**Net spin moment per atom and formation energy of crystals of space group Pmn2_1**

The table lists the net spin moment per atom and formation energy of 10 crystals of space group Pmn2_1, calculated with PBEsol in GPAW 26.7.0.

| crystal | net moment per atom (μB) | formation energy (eV/atom) |
|---|---|---|
| TiTaO4 | 0.057 | -2.899 |
| MgCuO2 | 0.195 | -1.473 |
| VSO | 0.237 | -1.498 |
| TiNb2MnP2 | 0.285 | -0.980 |
| MoSnO4 | 0.332 | -1.767 |
| FeBiI | 0.549 | 0.079 |
| Fe3NiP2 | 0.625 | -0.576 |
| FeBiBr | 0.719 | -0.001 |
| MnFeCo2P2 | 0.815 | -0.660 |
| Co2NiCuPt2 | 0.840 | -0.039 |

The net spin moment per atom ranges from 0.057 μB for TiTaO4 to 0.840 μB for Co2NiCuPt2. In most pairs of crystals, the one with the larger net spin moment per atom also has the higher formation energy. Compare MnFeCo2P2 with FeBiI: MnFeCo2P2 has the larger net spin moment per atom (0.815 μB versus 0.549 μB) but the lower formation energy (-0.660 eV/atom versus 0.079 eV/atom). The 4 crystals that contain oxygen have a mean net spin moment per atom of 0.205 μB, the others one of 0.639 μB.